### Distance to the site's neighbours, maximum gap near the Fermi level and change in volume per atom of point defects in crystals that contain silver

This table holds distance to the site's neighbours, maximum gap near the Fermi level and change in volume per atom of 9 point defects in crystals that contain silver. Each value is an r2SCAN result from the unnamed code.

| crystal | crystal structure | defect | mean distance to neighbours (Å) | max. gap near the Fermi level (eV) | change in volume (%) |
|---|---|---|---|---|---|
| AgInTe2 | I-42d | Cd-doped, cell of 32 atoms | 2.8252 | 0.6 | −0.51 |
| GaAgO2 | R-3m | Au-doped, cell of 28 atoms | 2.0430 | 1.1 | 0.11 |
| Cd2AgCCl | P4mm | P-doped, cell of 40 atoms | 2.4934 | 1.1 | 3.73 |
| ZnAg2SiS4 | Pc | Ge-doped, cell of 32 atoms | 2.2272 | 2.0 | 0.81 |
| GaAgSe2 | I-42d | P-doped, cell of 32 atoms | 2.3701 | 0.7 | −1.03 |
| AgGaS2 | I-42d | In-doped, cell of 32 atoms | 2.4644 | 1.5 | 1.71 |
| BaLiAgGeSe4 | I-4 | In-doped, cell of 32 atoms | 2.5653 | 1.2 | 0.88 |
| AlAg2BS4 | I-4 | Zn-doped, cell of 40 atoms | 2.2919 | 2.5 | 2.53 |
| Al2CuAgTe4 | I-42m | Zn-doped, cell of 32 atoms | 2.6518 | 1.0 | −0.29 |

The table shows a tendency: a larger change in volume per atom goes mostly with a larger maximum gap near the Fermi level. Against the trend, P-doped Cd2AgCCl has a larger change in volume per atom than Ge-doped ZnAg2SiS4, 3.73 % against 0.81 %, and a maximum gap near the Fermi level that is smaller, 1.1 eV against 2.0 eV. The change in volume per atom ranges from −1.03 % for P-doped GaAgSe2 to 3.73 % for P-doped Cd2AgCCl.